### A table of density and volume per atom for crystals that contain zinc

Below you will find 12 crystals that contain zinc. Their density and volume per atom were calculated with PET-OMat-S, and UPET 0.3.1 was the program used. Only the mean atomic mass is not calculated here. It is simply derived from the formula of each crystal.

| crystal | structure | density (g/cm³) | mean atomic mass (u) | volume per atom (Å³) |
|---|---|---|---|---|
| MgZnSe2 | I-42d | 4.07 | 61.91 | 25.27 |
| Zn6TeSeS4 | P3m1 | 4.53 | 60.59 | 22.21 |
| Zn3CdS4 | P-43m | 4.20 | 54.60 | 21.60 |
| Zn8SeS7 | P3m1 | 4.16 | 51.65 | 20.61 |
| Zn3Cd | I4/mmm | 7.44 | 77.14 | 17.21 |
| Li6ZnAg | R-3m | 2.69 | 26.86 | 16.60 |
| ZnSnO2 | Pm | 5.55 | 54.02 | 16.16 |
| ZnCdO2 | R3m | 5.97 | 52.45 | 14.60 |
| Mn3Zn4Cu | Im-3m | 7.52 | 61.23 | 13.52 |
| HfZnGa2N4 | I-42m | 7.16 | 54.92 | 12.73 |
| ZnNi2C | Heusler | 7.94 | 48.69 | 10.18 |
| ZnRuB4 | Pmm2 | 6.28 | 34.95 | 9.24 |

The largest volume per atom belongs to MgZnSe2, at 25.27 Å³. At the other end sits ZnRuB4, whose volume per atom of 9.24 Å³ is the smallest in the table. As a general pattern, the density tends to be lower where the volume per atom is larger. Some crystals may not follow it. Exceptions do occur, such as Zn6TeSeS4 compared with Li6ZnAg. With 22.21 Å³ against 16.60 Å³, Zn6TeSeS4 has the larger volume per atom, but its density (4.53 g/cm³) is higher than that of Li6ZnAg (2.69 g/cm³). Compare the mean atomic masses: 60.59 u for Zn6TeSeS4 and 26.86 u for Li6ZnAg. This explains why Zn6TeSeS4 is the denser crystal even though its volume per atom is larger, because density is mean atomic mass divided by volume per atom.